## Calculated net spin moment per atom, density of states near the Fermi level and orbital moment of the most magnetic element for crystals of two elements

The table below lists 6 crystals of two elements with their net spin moment per atom, density of states near the Fermi level and orbital moment of the most magnetic element. All of these values come from PBEsol calculations run in the unnamed plane-wave code.

```
crystal	net moment per atom (μB)	DOS within 0.2 eV of the Fermi level (states/eV per atom)	orbital moment of the most magnetic element (μB)
Mn3Al (P6_3/mmc)	0.77	1.6	-0.002
Mn3Ga (P6_3/mmc)	0.77	1.5	0.002
CoAg (R-3m)	0.86	1.1	0.095
Mn3Sn (P6_3/mmc)	1.25	1.0	0.022
FeCo (CsCl type)	2.25	0.8	0.055
MnGa4 (Im-3m)	0.11	0.4	-0.007
```

Sorting by density of states near the Fermi level tells you little about the net spin moment per atom. The two don't follow each other in any obvious way in this set. Of all the crystals here, Mn3Al has the highest density of states near the Fermi level, at 1.6 states/eV per atom, and MnGa4 has the lowest, at 0.4 states/eV per atom.